Using the unnamed code with PBE+D3(BJ), we calculated the band gap and electronic permittivity for 7 crystals of three elements. The table shows what came out.

```
crystal   structure  band gap (eV)  electronic relative permittivity
Sc2Br3F3         R3           3.03                               3.3
LiAlS2        P-4m2           2.49                               4.8
LiAsBr4        C2/m           1.94                               5.4
Hf3SeS5        P31m           0.74                               9.6
HfPI           P3m1           1.50                              11.3
W3MoS8        P-6m2           0.82                              11.9
WMo3S8        P-6m2           0.77                              12.5
```

The largest band gap belongs to Sc2Br3F3 (3.03 eV). The smallest band gap belongs to Hf3SeS5 (0.74 eV). As a rule of thumb for this table, the electronic permittivity is lower in crystals whose band gap is larger.

W3MoS8 and Hf3SeS5 go against this. Although W3MoS8 has the larger band gap of the two, 0.82 eV against 0.74 eV, its electronic permittivity is higher, 11.9 against 9.6. Taking only the 4 crystals that contain sulfur, we get a mean band gap of 1.21 eV. The other crystals give 2.16 eV.